Each row of the table below is one of 14 point defects in crystals that contain carbon. The columns give the density of states near the Fermi level and substitution energy, which we calculated with PBE in GPAW 26.7.0.

| crystal | crystal structure | defect | DOS within 0.4 eV of the Fermi level (states/eV per atom) | substitution energy (eV) |
|---|---|---|---|---|
| Ti2AlC | P6_3/mmc | Si-doped, cell of 32 atoms | 0.389 | -0.395 |
| Ta3NbC4 | Cmmm | Cl-doped, cell of 32 atoms | 0.357 | 3.117 |
| WSiC2 | P3m1 | B-doped, cell of 32 atoms | 0.355 | 1.737 |
| HfNb3Al2C2 | P3m1 | Ta-doped, cell of 32 atoms | 0.351 | 0.050 |
| Ta2NbC3 | Immm | W-doped, cell of 30 atoms | 0.347 | 1.650 |
| TiNb2C3 | Immm | Cl-doped, cell of 30 atoms | 0.332 | 1.548 |
| WSi2C3 | P3m1 | N-doped, cell of 48 atoms | 0.311 | -1.056 |
| Hf6CN5 | P-3m1 | O-doped, cell of 36 atoms | 0.269 | -1.304 |
| Ca2Si3C | R32 | B-doped, cell of 24 atoms | 0.256 | -1.178 |
| TaSi3C4 | P3m1 | Nb-doped, cell of 32 atoms | 0.235 | 0.070 |
| Si3GeC2 | I-4m2 | B-doped, cell of 30 atoms | 0.182 | -0.647 |
| Si2GeC | P3m1 | B-doped, cell of 36 atoms | 0.178 | -1.507 |
| HfC | rock salt | Zr-doped, cell of 32 atoms | 0.142 | 0.091 |
| WC | WC type | Se-doped, −3% biaxial strain in the (0001) plane, cell of 36 atoms | 0.116 | 4.836 |

We also compared the density of states near the Fermi level with the substitution energy, but in this table the two showed no clear relation. Among the crystals, 4 contain niobium. Their mean density of states near the Fermi level was 0.347 states/eV per atom, while the others had a mean density of states near the Fermi level of 0.243 states/eV per atom. All defects were treated as neutral, and their energies were given for atoms exchanged with the pure elements.